This table holds calculated values for 12 crystals that contain oxygen. It gives their Poisson's ratio, volume per atom and elastic constant C13. r2SCAN in VASP 6.6.1 was used.

```
crystal    structure  Poisson's ratio  volume per atom (Å³)  C13 (GPa)
Al4CN2O        I-42m           0.2535                10.773        143
CuO         P4_2/mmc           0.4348                10.788        139
Ba2TaAlO6     P4/mmm           0.2248                12.870        111
KLaSn2O6      P4/mmm           0.2626                13.427        101
CaTaNO2       P4/mmm           0.2540                12.814        100
SeO3            R-3c           0.1202                 9.546         99
SnO        rock salt           0.3910                16.178         95
CdAs2O6        P-31m           0.3010                11.134         79
Sr2InSbO6     P4/mmm           0.2782                13.735         72
LaAgO2          R-3m           0.3925                19.377         70
YBi2ClO4      P4/mmm           0.2753                16.746         32
Ca4As2O       I4/mmm           0.2058                22.751         30
```

Crystals with a higher elastic constant C13 mostly have a smaller volume per atom. Compare Ba2TaAlO6 and SeO3. Ba2TaAlO6 has a higher elastic constant C13, 111 GPa against 99 GPa. Yet its volume per atom is larger, 12.870 Å³ against 9.546 Å³. The largest value of the elastic constant C13 is 143 GPa, for Al4CN2O. The smallest is 30 GPa, for Ca4As2O.